**Bulk modulus, volume per atom and Young's modulus for crystals of space group Cmm2**

For 16 crystals of space group Cmm2 I ran PBE calculations in the unnamed plane-wave code. The table gives the resulting bulk modulus, volume per atom and Young's modulus.

| crystal | bulk modulus (GPa) | volume per atom (Å³) | Young's modulus (GPa) |
|---|---|---|---|
| BaZrAg2Te4 | 18.3 | 35.58 | 22.6 |
| SrZrAg2Se4 | 22.6 | 25.91 | 29.6 |
| NaSc3HgSb2As2 | 40.7 | 30.48 | 32.1 |
| NbAu3Se2S2 | 33.4 | 27.55 | 45.6 |
| SrZrAg2S4 | 41.9 | 22.63 | 51.7 |
| Zn3CdTe2Se2 | 46.2 | 27.99 | 54.3 |
| Zn3CdTe2S2 | 50.2 | 26.07 | 58.2 |
| ZrTi2Pb3O9 | 58.9 | 14.31 | 81.6 |
| Al2In2AsP3 | 67.3 | 24.12 | 92.5 |
| Ga2In2AsP3 | 63.6 | 24.26 | 92.9 |
| Y2Al3In3N8 | 136.2 | 14.29 | 123.2 |
| Y2Sc3In3N8 | 167.5 | 12.94 | 259.5 |
| SiGeSn2O8 | 194.0 | 10.64 | 277.6 |
| NbWMo2 | 246.6 | 16.38 | 286.4 |
| HfSiGeSnO8 | 212.4 | 10.77 | 289.2 |
| TaWMo2 | 254.2 | 16.41 | 297.4 |

BaZrAg2Te4 has the largest volume per atom in the table, 35.58 Å³. SiGeSn2O8 has the smallest, 10.64 Å³. The volume per atom and the Young's modulus tend to move in opposite directions here.

Compare TaWMo2 and Y2Sc3In3N8. The volume per atom of TaWMo2 is larger (16.41 Å³ against 12.94 Å³), but its Young's modulus, 297.4 GPa, is higher than that of Y2Sc3In3N8, 259.5 GPa. Mean volume per atom: 11.91 Å³ for the 3 crystals that contain oxygen, 23.43 Å³ for the rest.

Measured volumes are usually a little smaller than those from PBE, so the densities here are likely slightly low.